The table lists the defect formation energy and outward shift of the neighbours of 9 indium vacancies, calculated with PET-OMat-S+D3(BJ) in UPET.

| crystal | crystal structure | defect | defect formation energy (eV) | mean outward shift of neighbours (Å) |
|---|---|---|---|---|
| YScIn2N4 | Pmmm | In vacancy, cell of 31 atoms | 4.088 | 0.136 |
| AlIn5N6 | P3m1 | In vacancy (site 1 of 5), cell of 35 atoms | 6.314 | 0.152 |
| InCuSn2P4 | I-4 | In vacancy, cell of 31 atoms | 2.915 | −0.355 |
| In2HgTe4 | I-4 | In vacancy (site 1 of 2), cell of 34 atoms | 2.418 | −0.807 |
| AlGaIn2N4 | P3m1 | In vacancy (site 1 of 2), cell of 31 atoms | 6.147 | 0.105 |
| In5Sb3As2 | R3m | In vacancy (site 5 of 5), cell of 29 atoms | 2.114 | −0.659 |
| Al2Ga3In3N8 | Cm | In vacancy (site 3 of 3), cell of 31 atoms | 5.800 | 0.078 |
| Al2In2AsP3 | Cm | In vacancy (site 2 of 2), +0.5% biaxial strain in the (001) plane, cell of 47 atoms | 4.047 | −0.359 |
| InS | P-6m2 | In vacancy (site 1 of 2), +3% biaxial strain in the (0001) plane, cell of 31 atoms | 3.017 | 0.041 |

The lowest defect formation energy in the table belonged to the In vacancy in In5Sb3As2 (2.114 eV), the highest to the In vacancy in AlIn5N6 (6.314 eV). A higher defect formation energy tended to go with a larger outward shift of the neighbours. This did not hold for the In vacancy in In2HgTe4 and the In vacancy in In5Sb3As2. The In vacancy in In2HgTe4 had a higher defect formation energy (2.418 eV, against 2.114 eV for the In vacancy in In5Sb3As2), and yet its outward shift of the neighbours was smaller: −0.807 Å against −0.659 Å. Across the table, the 4 crystals that contain nitrogen had a mean defect formation energy of 5.587 eV, and the others one of 2.902 eV. The In vacancy in YScIn2N4 (4.088 eV) and the In vacancy in Al2In2AsP3 (4.047 eV) were close in defect formation energy but far apart in outward shift of the neighbours, at 0.136 Å and −0.359 Å.